Calculated volume per atom, Debye temperature and Grüneisen parameter of crystals of space group R-3m

The table lists the volume per atom, Debye temperature and Grüneisen parameter of 8 crystals of space group R-3m, calculated with PET-OMAD-S in UPET.

```
crystal    volume per atom (Å³)  elastic Debye temperature (K)  Grüneisen parameter at 300 K
Lu2ZrB6                    10.4                          641.5                          3.77
Sc2AlInN4                  10.8                          685.7                          1.95
Hf2VB6                      9.1                          736.7                          1.63
Zr2TiB6                     9.6                          939.4                          1.50
Ca2NCl                     18.4                          467.6                          1.50
YMg2B6                     10.4                          889.9                          1.24
HfTi2B6                     8.9                          894.8                          1.24
Zr2AlB6                     9.7                          893.2                          1.17
```

- The highest Debye temperature in the table belongs to Zr2TiB6, the lowest Debye temperature to Ca2NCl.
- As a tendency, the Debye temperature is lower in those crystals whose volume per atom is larger.
- Zr2AlB6 and Hf2VB6 go against this tendency: Zr2AlB6 has the larger volume per atom of the two (9.7 Å³ against 9.1 Å³), yet its Debye temperature, 893.2 K, is higher than that of Hf2VB6, 736.7 K.